# Change in volume per atom, maximum gap near the Fermi level and distance to the site's neighbours across point defects in crystals that contain silicon

Here we turn to 10 point defects in crystals that contain silicon. Their change in volume per atom, maximum gap near the Fermi level and distance to the site's neighbours, as calculated with PBEsol in GPAW, are listed in the table that follows.

| crystal | crystal structure | defect | change in volume (%) | max. gap near the Fermi level (eV) | mean distance to neighbours (Å) |
|---|---|---|---|---|---|
| Si3Ge | R3m | P-doped, +1.5% biaxial strain in the (0001) plane, cell of 28 atoms | −0.89 | 0.364 | 2.3510 |
| Si | diamond | 3.12% P | −0.87 | 0.455 | 2.3342 |
| SiGe | wurtzite | P-doped, cell of 48 atoms | −0.53 | 0.201 | 2.3457 |
| SiGeO4 | Cmmm | 6.25% N, +2% biaxial strain in the (001) plane | 0.52 | 1.665 | 1.8788 |
| Si3Ge2 | R3m | Ga-doped, cell of 30 atoms | 0.58 | 0.379 | 2.4204 |
| SiC | P6_3mc | 3.12% Ga | 0.67 | 1.375 | 2.0135 |
| HfSiC2 | P3m1 | Al-doped, cell of 32 atoms | 0.75 | 0.827 | 2.0762 |
| CdCu2SiSe4 | I-4 | In-doped, cell of 32 atoms | 1.11 | 0.212 | 2.6540 |
| Si3N4 | Fd-3m | 16.7% Fe | 1.27 | 0.222 | 1.9306 |
| Si5SnC6 | R3 | 20% In | 8.22 | 1.977 | 2.1555 |

In the table, Si5SnC6 with 20% In has the largest change in volume per atom and P-doped Si3Ge the smallest, with values of 8.22 % and −0.89 % respectively. For these crystals, knowing the distance to the site's neighbours tells us little about the change in volume per atom, since the two are not clearly related here. If we separate out the 3 crystals that contain carbon, their mean change in volume per atom comes to 3.21 %, compared with 0.17 % for the others.